# Computed band gaps in crystals of two elements

For 12 crystals of two elements, the band gaps were calculated with LDA, using Elk 10.4.9. The values are collected below. Structural relaxation was done first, with HSE06+D3, and the calculations here were run on the resulting structures. Unlike the other columns, the mean atomic mass comes from the formula, not from the calculations.

| crystal | structure | band gap (eV) | mean atomic mass (u) |
|---|---|---|---|
| CO2 | P4_2/mnm | 6.3 | 14.67 |
| CO2 | Pa-3 | 6.5 | 14.67 |
| SiS2 | CdI2 type | 1.2 | 30.74 |
| AsCl3 | R-3 | 3.8 | 45.32 |
| MoS2 | P6_3/mmc | 0.9 | 53.36 |
| SnS2 | P6_3mc | 1.2 | 60.94 |
| GaSe | R3m | 0.8 | 74.35 |
| MoSe2 | P6_3/mmc | 0.9 | 84.63 |
| SnSe2 | CdI2 type | 0.6 | 92.22 |
| Sb2Se3 | P-3m1 | 0.2 | 96.09 |
| HfSe2 | CdI2 type | 0.3 | 112.14 |
| Sb2Te3 | P-3m1 | 0.3 | 125.26 |

- As a tendency, the crystals with the larger band gaps are those with the lower mean atomic masses, with some exceptions.
- Sb2Te3 and Sb2Se3 go the other way. Although the band gap of Sb2Te3 is larger (0.3 eV versus 0.2 eV), its mean atomic mass of 125.26 u is higher than the 96.09 u found for Sb2Se3.
- The largest band gap in the set belongs to CO2 (Pa-3) at 6.5 eV, the smallest to Sb2Se3 at 0.2 eV.